### Mean nearest-neighbour distance, elastic constant C33 and elastic constant C12 in crystals that contain iridium

For 10 crystals that contain iridium, the mean nearest-neighbour distance, elastic constant C33 and elastic constant C12 given below were obtained from SevenNet-l3i5 calculations performed in SevenNet.

```
crystal              mean nearest-neighbour distance (Å)  C33 (GPa)  C12 (GPa)
TiIrO3 (R3c)                                       1.975     364.02        315
AlIr7 (I4/mmm)                                     2.713     436.75        311
IrOsGe (P4/nmm)                                    2.538     382.22        275
NiIrGe (P4/nmm)                                    2.380     403.61        245
Al3NiPtIr (P4mm)                                   2.573     195.43        182
TaCuIr2 (P4/mmm)                                   2.708     358.98        179
Al4CoRhIr2 (P4/mmm)                                2.551     252.91        178
CoIrSi4 (R-3m)                                     2.314     252.94        131
Ni4Ir5 (I4/mmm)                                    2.615     329.12        131
CsLaIrO4 (I4mm)                                    2.192     260.95         47
```

Sorting the crystals by mean nearest-neighbour distance does not produce any clear ordering in elastic constant C33. It should be kept in mind that such calculations do not show whether every crystal listed can be made. Some have so far been described only on paper.